Table of point defects in crystals that contain silicon with their defect formation energy and gap between filled and empty levels

The table lists the defect formation energy and gap between filled and empty levels of 18 point defects in crystals that contain silicon, calculated with PBE in CP2K.

| crystal | crystal structure | defect | defect formation energy (eV) | gap between filled and empty levels (eV) |
|---|---|---|---|---|
| SiGe | Cm | Si vacancy (site 4 of 5), cell of 29 atoms | 2.64 | 0.00 |
| SiGe2 | C2/m | Si vacancy (next to 2 Ge and 2 Si), cell of 35 atoms | 2.32 | 0.00 |
| SiGe3 | R-3m | Ge vacancy (site 3 of 3), cell of 31 atoms | 2.12 | 0.00 |
| SiGe15 | Pm | Ge vacancy (site 2 of 15), cell of 31 atoms | 2.07 | 0.00 |
| TiSiC2 | P3m1 | C interstitial, cell of 37 atoms | 2.05 | 0.31 |
| Hf2SiSnO8 | I-4m2 | Si vacancy, cell of 47 atoms | 12.98 | 0.49 |
| Si5Ge3C2 | C2 | Ge-on-Si antisite (site 2 of 3), cell of 30 atoms | 0.07 | 0.64 |
| Si5Ge | I-4m2 | Si-on-Ge antisite, cell of 30 atoms | 0.00 | 0.65 |
| Si5SnC6 | P3m1 | C-on-Si antisite (site 4 of 5), cell of 36 atoms | 4.02 | 0.74 |
| Lu2TaNbSi4O16 | P-4m2 | O vacancy (site 1 of 4), cell of 23 atoms | 4.94 | 0.89 |
| HfSiO4 | Cmmm | O vacancy (next to 1 Si), cell of 23 atoms | 6.15 | 0.98 |
| SiGe2SnO8 | Pmmm | Sn-on-Ge antisite (site 2 of 2), cell of 36 atoms | 1.21 | 1.22 |
| HfSiSn2O8 | Cmm2 | O vacancy (site 1 of 4), cell of 23 atoms | 3.75 | 1.61 |
| Si3GeSn2N8 | C2 | Ge-on-Sn antisite, cell of 28 atoms | -0.87 | 1.65 |
| Ge2SiN4 | Imma | Si vacancy, cell of 27 atoms | 8.37 | 1.70 |
| SiGe3O8 | Immm | Si-on-Ge antisite (site 2 of 2), cell of 36 atoms | -3.10 | 1.78 |
| SnSiO4 | Cmmm | Sn-on-Si antisite, cell of 24 atoms | 3.89 | 1.84 |
| Zr2HfSiO8 | Cmmm | Zr-on-Hf antisite, cell of 48 atoms | 0.61 | 2.40 |

The 8 crystals that contain oxygen have a mean gap between filled and empty levels of 1.40 eV, the others a mean of 0.57 eV. Knowing the defect formation energy of a crystal in this table tells us little about its gap between filled and empty levels.

The defect energies refer to neutral defects, with atoms exchanged with the pure elements.